**A comparison of gap between filled and empty levels and maximum atomic spin moment in point defects in crystals that contain aluminium**

In the following table, 7 point defects in crystals that contain aluminium are compared by their gap between filled and empty levels and maximum atomic spin moment. These values come from calculations with HSE06+D3(BJ) in the unnamed plane-wave code. A separate method, PBE, was used to relax the crystal structures before these calculations were made.

| crystal | crystal structure | defect | gap between filled and empty levels (eV) | max. spin moment of an atom (μB) |
|---|---|---|---|---|
| AlInO3 | P6_3/mmc | Mg-doped, cell of 30 atoms | 0.000 | 0.2 |
| AlGaCu2O4 | P-3m1 | Cu vacancy, cell of 31 atoms | 0.000 | 0.2 |
| AlGa2InO6 | Cm | Zn-doped, cell of 30 atoms | 0.489 | 0.4 |
| Al2O3 | C2/m | F interstitial, cell of 31 atoms | 0.619 | 0.5 |
| TaNbAl2N4O2 | P1 | Al vacancy (site 1 of 2), cell of 29 atoms | 0.571 | 0.6 |
| AlGa2N3 | P6_3mc | Al vacancy, cell of 47 atoms | 1.294 | 0.6 |
| Al6As3P2N | P31m | Er-doped, cell of 36 atoms | 1.277 | 3.0 |

The Al vacancy in AlGa2N3 and Er-doped Al6As3P2N have nearly the same gap between filled and empty levels (1.294 eV and 1.277 eV), but their maximum atomic spin moment is clearly different, 0.6 μB for the Al vacancy in AlGa2N3 and 3.0 μB for Er-doped Al6As3P2N. Crystals with a larger gap between filled and empty levels mostly have a larger maximum atomic spin moment as well, although this is a tendency and not a strict rule.

The F interstitial in Al2O3 and the Al vacancy in TaNbAl2N4O2 go against this tendency. The F interstitial in Al2O3 has the larger gap between filled and empty levels of the two (0.619 eV against 0.571 eV), but its maximum atomic spin moment (0.5 μB) is smaller than that of the Al vacancy in TaNbAl2N4O2 (0.6 μB). The 3 crystals that contain nitrogen have a mean maximum atomic spin moment of 1.4 μB, while the others have a mean maximum atomic spin moment of 0.3 μB.